## Crystals that contain cadmium: formation energy and band gap

For 9 crystals that contain cadmium, formation energy and band gap were calculated with r2SCAN in GPAW and are tabulated below. Mean atomic masses are taken from the formulas rather than computed.

| crystal | structure | mean atomic mass (u) | formation energy (eV/atom) | band gap (eV) |
|---|---|---|---|---|
| CdCu4HgSn2Te8 | Amm2 | 114.09 | −0.24 | 0.00 |
| Cd2Hg2TeSeS2 | Amm2 | 112.09 | −0.47 | 0.00 |
| AlInCdTe4 | I-4 | 109.23 | −0.55 | 1.79 |
| BeCd4Te3Se2 | Cm | 99.94 | −0.61 | 1.08 |
| Nb2Cd3Sb2P2 | Cmm2 | 92.06 | 0.02 | 0.00 |
| ZnCd3Se4 | Pmc2_1 | 89.81 | −0.77 | 1.22 |
| Cd2Ge2AsP3 | C2 | 67.24 | −0.17 | 0.92 |
| GaInCdS4 | Ama2 | 60.74 | −0.81 | 1.67 |
| MgZn4CdO6 | P2/m | 41.19 | −1.67 | 1.28 |

- Crystals with a higher formation energy mostly have a smaller band gap.
- The trend does not hold for AlInCdTe4 and ZnCd3Se4: with a higher formation energy (−0.55 eV/atom against −0.77 eV/atom), AlInCdTe4 has a larger band gap (1.79 eV against 1.22 eV).
- Likewise, the higher formation energy of Cd2Ge2AsP3 relative to Cd2Hg2TeSeS2 (−0.17 eV/atom vs. −0.47 eV/atom) coincides with a larger band gap (0.92 eV vs. 0.00 eV).